Calculated volume per atom and shear modulus for crystals that contain calcium

With SevenNet-l3i5 in SevenNet 0.13.0, we calculate the volume per atom and shear modulus of 9 crystals that contain calcium and list them below.

```json
[
  {"crystal": "Ca3In2", "structure": "P4/mbm", "volume per atom (Å³)": 32.080, "shear modulus (GPa)": 12.16},
  {"crystal": "CaLiAlAu", "structure": "F-43m", "volume per atom (Å³)": 18.989, "shear modulus (GPa)": 13.10},
  {"crystal": "CaZrPd2Sn2", "structure": "R3m", "volume per atom (Å³)": 23.726, "shear modulus (GPa)": 22.84},
  {"crystal": "Sr3CaAl6O13", "structure": "R3m", "volume per atom (Å³)": 16.293, "shear modulus (GPa)": 31.32},
  {"crystal": "Sr2Ca2Al6O13", "structure": "Fmm2", "volume per atom (Å³)": 15.918, "shear modulus (GPa)": 31.80},
  {"crystal": "Ca2In2O5", "structure": "Pmm2", "volume per atom (Å³)": 16.099, "shear modulus (GPa)": 32.38},
  {"crystal": "CaTi2PbO6", "structure": "Pmm2", "volume per atom (Å³)": 13.638, "shear modulus (GPa)": 34.61},
  {"crystal": "Ca6SiSnO2", "structure": "Fm-3m", "volume per atom (Å³)": 21.923, "shear modulus (GPa)": 35.44},
  {"crystal": "SrCaHf2O6", "structure": "Imm2", "volume per atom (Å³)": 13.503, "shear modulus (GPa)": 86.29}
]
```

On the whole, the crystals with the larger volume per atom have the lower shear modulus. The tendency fails for Ca6SiSnO2 against Sr2Ca2Al6O13: the volume per atom of Ca6SiSnO2 is larger (21.923 Å³ versus 15.918 Å³), and still its shear modulus is higher (35.44 GPa versus 31.80 GPa). SrCaHf2O6 has the highest shear modulus in the table, 86.29 GPa, and Ca3In2 has the lowest shear modulus, 12.16 GPa. The mean shear modulus comes to 41.97 GPa for the 6 crystals that contain oxygen, against 16.03 GPa for the rest.